### Results for films with (11-20) faces: surface energy and electron affinity

This table holds calculated surface energy and electron affinity for 10 films with (11-20) faces. The method was PBE, run in Quantum ESPRESSO.

```
crystal             crystal structure   film  surface energy (J/m²)  electron affinity (eV)
Li2WGeO6(11-20)                   R-3  7.6 Å                    1.0                     5.3
MoSi3C4(11-20)                   P3m1  6.2 Å                    2.2                     4.8
Ga2In2AsP3(11-20)                 R3m  6.1 Å                    0.6                     4.6
ScH2Cl(11-20)                  P6/mmm  7.1 Å                    0.4                     4.3
Si3C(11-20)                       R3m  3.4 Å                    0.7                     4.2
SnGeSiC(11-20)                   P3m1  3.8 Å                    0.7                     4.0
Al2Ga2InAs5(11-20)                R3m  4.1 Å                    0.5                     3.6
MgZn4SeS4(11-20)                  R3m  7.8 Å                    0.3                     3.6
ZnCdTe2(11-20)                   P3m1  6.7 Å                    0.2                     3.6
GaInBi2(11-20)                   P3m1  4.7 Å                    0.2                     3.5
```

Where the electron affinity is larger, the surface energy is mostly higher too. ScH2Cl(11-20) and SnGeSiC(11-20) break the tendency. With 4.3 eV, the electron affinity of ScH2Cl(11-20) is larger than the 4.0 eV of SnGeSiC(11-20). Its surface energy, 0.4 J/m², is lower than the 0.7 J/m² of SnGeSiC(11-20). Averaged over the 3 crystals that contain silicon, the surface energy is 1.2 J/m². Averaged over the others, it is 0.5 J/m².